Calculated volume per atom, lattice parameter b and formation energy for crystals of space group Amm2 that contain platinum

For 6 crystals of space group Amm2 that contain platinum, the volume per atom, lattice parameter b and formation energy were calculated with optB88-vdW, using SIESTA, and the results are collected in the following table.

```
crystal    volume per atom (Å³)   b (Å)  formation energy (eV/atom)
La2Ag3Pt3                  21.4  5.9052                      −0.578
La2Cd3Pt3                  22.8  6.0656                      −0.690
La2In3Pt3                  23.6  6.3210                      −0.698
La2Zn3Pt3                  20.2  6.0153                      −0.761
La2Hg3Pt3                  22.3  6.1546                      −0.873
La2AuPt                    26.5  3.9758                      −1.036
```

Knowing the formation energy of a crystal in this table does not allow a reliable estimate of its lattice parameter b. La2In3Pt3 shows the largest lattice parameter b in the table (6.3210 Å), while the smallest belongs to La2AuPt (3.9758 Å).